Listed here are 18 crystals that contain chlorine together with their density and volume per atom, as calculated in MACE 0.3.16 at the MACE-MPA-0+D3(BJ) level.

```
crystal	structure	density (g/cm³)	volume per atom (Å³)
Nb2BiSbCl16	C2	3.107	28.96
CsRbNi2Cl6	P-6m2	3.511	25.94
Ba2Cl2O	Cmmm	4.214	28.49
Mg2BrCl3	Cm	2.786	23.33
CsNiCl3	P6_3/mmc	3.697	26.76
Li2AgCl3	Immm	3.473	18.18
TiZnCl2O2	Pmm2	3.458	17.30
Mg2BrCl3	Pm	2.784	23.35
RbZnCl3	P6_3/mmc	3.341	25.57
Mg2ZnCdCl8	P-1	3.156	22.36
SbAsI3Cl3	P3	3.940	36.02
Cd3HgBr3Cl5	Cm	4.878	27.09
K5SeCl3	P-62m	1.679	41.85
AlCuCl4	P-42c	2.655	24.22
RbCl	P6_3/mmc	2.261	44.40
BaCl2	Pnma	3.904	29.52
BiClO	Pnma	7.454	19.34
CuAuICl	Pmm2	6.754	25.99
```

- The volume per atom shows no obvious dependence on the density across the table.
- To obtain the density, divide the mean atomic mass by the volume per atom. If these are in u and Å³, multiply by 1.6605 to express it in g/cm³.
- In terms of density, BiClO comes top with 7.454 g/cm³ and K5SeCl3 bottom with 1.679 g/cm³.